**Densities of crystals that contain tin**

Below are the densities of 13 crystals that contain tin. They were calculated with the unnamed plane-wave code, using PBEsol. The mean atomic mass required no calculation. It was determined from the formula of each crystal.

| crystal | density (g/cm³) | mean atomic mass (u) |
|---|---|---|
| PdPtSnBi (P3m1) | 12.382 | 157 |
| Zr2AuIrSn2 (R3m) | 10.393 | 135 |
| Hf3SnO8 (Amm2) | 9.743 | 65 |
| InSn (R-3m) | 7.453 | 117 |
| Ge7SnSb4 (P2) | 6.902 | 93 |
| Ge2SnTe3 (P-3m1) | 6.528 | 108 |
| ZnHgSnTe3 (Imm2) | 6.058 | 128 |
| SrTi2SnO6 (P4/mmm) | 5.589 | 40 |
| SnSeS (P4/mbm) | 5.466 | 77 |
| SnSe2 (Pbca) | 5.413 | 92 |
| Si3Ge5SnPb (P1) | 5.301 | 77 |
| Si4Ge3Sn (Pm-3m) | 5.021 | 56 |
| CaLiSn (P-6m2) | 3.793 | 55 |

A higher density generally went together with a higher mean atomic mass. Hf3SnO8 was an exception when compared with ZnHgSnTe3. Its density was higher, 9.743 g/cm³ against 6.058 g/cm³, and yet its mean atomic mass was lower, 65 u against 128 u. ZnHgSnTe3 had heavier atoms than Hf3SnO8, yet it was less dense. The reason was the volume per atom, which was 35.061 Å³ for ZnHgSnTe3 and 11.109 Å³ for Hf3SnO8. Of all entries, the density of PdPtSnBi was highest (12.382 g/cm³), and that of CaLiSn was lowest (3.793 g/cm³).